## Comparing electron affinity and minimum direct gap across films that contain gallium

The following table covers 17 films that contain gallium. It shows their calculated electron affinity and minimum direct gap, obtained with MS2 in GPAW. The crystal structures were relaxed beforehand with PBE, a different method from the one used for these values.

```
crystal          crystal structure    film  electron affinity (eV)  minimum direct gap (eV)
GaN(10-10)                wurtzite  11.2 Å                    4.19                    1.615
GaAlP2(11-20)                 P3m1   9.7 Å                    3.87                    2.141
GaPO4(100)                     I-4  10.0 Å                    5.15                    3.443
AlGaInP3(010)                   Cm   6.0 Å                    4.84                    1.026
Al2GaP3(11-20)                P3m1   7.8 Å                    4.24                    1.820
SrGa2H2(11-20)               P-3m1   4.4 Å                    3.12                    0.492
GaAuTeS(11-20)                 R3m   8.5 Å                    4.16                    1.255
Ga4As3P(010)                    Cm   4.0 Å                    3.65                    2.041
Al2GaAs2P(010)                  Cm   8.0 Å                    4.16                    1.732
Ga2AsP(100)                 Pmn2_1   4.0 Å                    3.75                    2.108
NaGaSe2(101)                I4/mcm   9.9 Å                    3.26                    2.439
AlGa3As2P2(010)                 Cm   9.9 Å                    4.33                    1.473
Ga2SbP(110)                 Pmn2_1  10.7 Å                    3.96                    1.136
AlGa2SbAs2(100)              I-4m2   4.2 Å                    3.94                    1.187
GaAs(110)              zinc blende  10.2 Å                    4.17                    1.211
LiGaSe2(11-20)                 R3m   8.1 Å                    4.27                    1.745
LiGaS2(110)                  I-42d  10.0 Å                    3.39                    3.168
```

We find no clear trend connecting electron affinity and minimum direct gap for these crystals. GaPO4(100) has the largest electron affinity in the table, 5.15 eV. At the other end, SrGa2H2(11-20) has the smallest electron affinity, 3.12 eV.